## Density and lattice parameter a calculated for crystals with the rutile structure

For 10 crystals with the rutile structure we have calculated the density and lattice parameter a with CHGNet 0.3.0, using the chgnet package, and the results are collected in the following table. The mean atomic mass in the table is not a result of the calculations. It follows directly from the formula.

```
crystal  density (g/cm³)  mean atomic mass (u)  a (Å)
RuSe2              6.960                    86  5.597
PbO2               8.957                    80  5.087
HfO2               9.158                    70  4.868
TiSe2              4.923                    69  6.168
SnO2               6.623                    50  4.835
Ti2N               4.927                    37  4.925
NiF2               4.638                    32  4.715
VF2                3.732                    30  4.886
SiO2               4.138                    20  4.228
MgH2               1.431                     9  4.528
```

As a broad tendency, the crystals with the larger lattice parameter a are also those with the higher mean atomic mass, but the tendency admits exceptions. The tendency does not hold for TiSe2 and PbO2. Here the crystal with the larger lattice parameter a, TiSe2 (6.168 Å against 5.087 Å), has the lower mean atomic mass: 69 u against 80 u. For HfO2 the lattice parameter a is 4.868 Å, for Ti2N it is 4.925 Å, hardly different. The mean atomic mass of the two, 70 u and 37 u, differs clearly.